For 13 point defects in crystals that contain antimony, the table gives the distance to the site's neighbours and change in volume per atom as calculated with LDA in SIESTA.

\begin{tabular}{lrrrr}
\hline
crystal & crystal structure & defect & mean distance to neighbours (Å) & change in volume (\%) \\
\hline
Sc2GeSb2Se7 & P-3m1 & 14.3\% I & 3.3426 & 3.0 \\
TiNbSbO6 & P-1 & 8.33\% N & 2.0415 & 2.1 \\
In5SbAs4 & Cm & 6.67\% Pb & 2.7836 & 1.6 \\
Cu3SbS4 & I-42m & 8.33\% Zn & 2.3274 & 1.4 \\
AlIn2SbAs2 & P3m1 & Mg-doped, cell of 24 atoms & 2.6976 & 0.8 \\
GaIn3SbP3 & Pmm2 & 8.33\% Sn & 2.7148 & 0.5 \\
In2Au2BiSb & P-4m2 & 12.5\% Sn & 2.8388 & 0.4 \\
Sb2TeSe2 & R3m & 14.3\% Bi & 3.0096 & 0.4 \\
Sb2S3 & R-3m & 12.5\% Pb, −0.5\% biaxial strain in the (0001) plane & 2.8675 & 0.0 \\
Ga2In4Sb3P3 & Pmm2 & 12.5\% Cd & 2.7243 & -0.8 \\
Ge2Sb2Te5 & P-3m1 & 5\% As & 2.8573 & -2.0 \\
Sb2Te2Se & Cm & 12.5\% Si & 2.7945 & -2.4 \\
GaGe2SbTe5 & P3m1 & 20\% As & 2.5358 & -5.1 \\
\hline
\end{tabular}

The distance to the site's neighbours and the change in volume per atom show no clear relation in this table. Of all entries, Sc2GeSb2Se7 with 14.3% I has the largest change in volume per atom and GaGe2SbTe5 with 20% As the smallest change in volume per atom, with 3.0 % and −5.1 %.